The values in the following table, the density and minimum direct gap of 10 crystals of space group P2/c, were obtained from PBEsol calculations in VASP 6.6.1. Only the mean atomic mass is not a calculated result. It is obtained from the formula.

| crystal | density (g/cm³) | minimum direct gap (eV) | mean atomic mass (u) |
|---|---|---|---|
| HfGeO4 | 7.2 | 3.6 | 53 |
| YTaSe4 | 6.7 | 0.7 | 98 |
| NaAuTe4 | 6.6 | 0.5 | 122 |
| HfTiO4 | 6.4 | 2.9 | 48 |
| YNbO4 | 5.7 | 3.7 | 41 |
| AlAgMo2O8 | 5.6 | 1.8 | 38 |
| Na3BiO4 | 5.4 | 1.1 | 43 |
| YTaS4 | 5.2 | 1.2 | 66 |
| ZrGeO4 | 5.1 | 3.5 | 38 |
| TiSiO4 | 3.9 | 2.7 | 23 |

- Crystals with a higher mean atomic mass tend to have a higher density as well.
- Not every pair fits, however. Compared with YNbO4, YTaS4 has the higher mean atomic mass, 66 u against 41 u, and still its density of 5.2 g/cm³ is lower than the 5.7 g/cm³ of YNbO4.
- The lower density of YTaS4 compared with YNbO4 comes entirely from the space its atoms occupy. Its atoms are heavier on average, but its volume per atom of 21.062 Å³, against 12.014 Å³ for YNbO4, more than offsets this, as density is mass per atom divided by volume per atom.